# Calculated net spin moment per atom and degree of spin polarisation near the Fermi level of crystals that contain iron

The 10 crystals that contain iron in the table below are compared by their net spin moment per atom and degree of spin polarisation near the Fermi level, which were computed with VASP 6.6.1 at the TPSS level. The geometries were not relaxed as part of these calculations, but had been relaxed beforehand with r2SCAN. The mean atomic mass in the table is not a result of the calculations, since it follows directly from the chemical formula.

```
crystal             net moment per atom (μB)  mean atomic mass (u)  degree of spin polarisation (%)
TaFePb2O6 (P4/mmm)                       0.4                 74.72                             52.0
BiFeO3 (R3m)                             1.0                 62.56                             49.8
Ba2TaFeO6 (P4/mmm)                       0.4                 60.74                             55.2
LuFe2BiO6 (P4/mmm)                       0.6                 59.16                             66.2
Sr2TaFeO6 (P4/mmm)                       0.4                 50.80                             50.5
Sr2HfFeO6 (Fm-3m)                        0.2                 50.56                            100.0
AlFe3C (Pm-3m)                           0.7                 41.31                             14.2
Ca2TaFeO6 (P4/mmm)                       0.4                 41.29                             48.2
FeB (Cmcm)                               0.8                 33.33                             45.2
Fe2O3 (R-3c)                             1.7                 31.94                              5.3
```

Of all the crystals in the table, Sr2HfFeO6 has the highest degree of spin polarisation near the Fermi level at 100.0 %, while Fe2O3 has the lowest degree of spin polarisation near the Fermi level at 5.3 %. In most cases, the crystals with a larger net spin moment per atom are the ones whose degree of spin polarisation near the Fermi level is lower, so the two properties tend to change in opposite directions. When LuFe2BiO6 and Sr2TaFeO6 are compared, the tendency is reversed: LuFe2BiO6 has the larger net spin moment per atom, 0.6 μB against 0.4 μB, yet its degree of spin polarisation near the Fermi level is higher, 66.2 % against 50.5 %. When only one element is changed down a group, as in Ca2TaFeO6 48.2 %, Sr2TaFeO6 50.5 %, Ba2TaFeO6 55.2 %, the degree of spin polarisation near the Fermi level goes up at every step.